This table gathers calculated values of formation energy and density for 12 crystals that contain indium. The calculations used revPBE and were run in GPAW. The mean atomic mass is not a calculated result but follows directly from the formula.

```
crystal          structure  formation energy (eV/atom)  density (g/cm³)  mean atomic mass (u)
ScAl2InO6               R3                       -2.52            4.886                  31.0
ScGaIn2O6               R3                       -1.92            5.974                  44.0
Sc2AlInN4             Cmmm                       -0.91            5.290                  36.0
ScInN2                R-3m                       -0.62            6.296                  46.9
ZnIn2S4             spinel                       -0.57            4.448                  60.5
Al3InN4               Cmmm                       -0.50            5.334                  31.5
In2Pt         antifluorite                       -0.47           10.254                 141.6
AlGaIn4As2P4            Cm                       -0.33            4.432                  69.1
InCuTe2              P-4m2                       -0.30            5.621                 108.4
GaIn2AsP2               Cm                       -0.29            4.637                  72.7
BeInAs            P6_3/mmc                        0.00            5.106                  66.3
GaInN2                R-3m                        0.34            7.660                  53.1
```

The formation energy is highest for GaInN2 (0.34 eV/atom) and lowest for ScAl2InO6 (-2.52 eV/atom). Crystals with a higher mean atomic mass tend to have a higher formation energy as well.

An exception appears for In2Pt and GaInN2, where In2Pt has the higher mean atomic mass (141.6 u against 53.1 u) but a lower formation energy (-0.47 eV/atom against 0.34 eV/atom). On average, the formation energy is -1.49 eV/atom for the 4 crystals that contain scandium and -0.27 eV/atom for the others. A similar mean atomic mass does not mean a similar formation energy: ScAl2InO6 and Al3InN4 have 31.0 u and 31.5 u, but -2.52 eV/atom and -0.50 eV/atom.